This table gives calculated Young's modulus, Debye temperature and density of 7 crystals of three elements. The calculations were done with PET-OMat-S in UPET.

| crystal | structure | Young's modulus (GPa) | elastic Debye temperature (K) | density (g/cm³) |
|---|---|---|---|---|
| TaCo3Cu2 | Cm | 168 | 347 | 10.910 |
| CoNiPd2 | P3m1 | 162 | 341 | 10.324 |
| Ti3Cu7Mo3 | R3m | 125 | 332 | 8.158 |
| Ge2SeS | R-3m | 85 | 311 | 4.971 |
| Si5Sn2C | P-42m | 84 | 346 | 3.940 |
| CdPb5S6 | C2/m | 57 | 197 | 7.110 |
| Hg4SeS3 | P-43m | 47 | 171 | 7.268 |

No crystal in the table exceeds the Debye temperature of TaCo3Cu2, 347 K, and none falls below that of Hg4SeS3, 171 K. For most crystals, the higher the Debye temperature, the higher the Young's modulus. Si5Sn2C and Ti3Cu7Mo3 go against this. Si5Sn2C has the higher Debye temperature (346 K against 332 K), yet its Young's modulus, 84 GPa, is lower than that of Ti3Cu7Mo3, 125 GPa.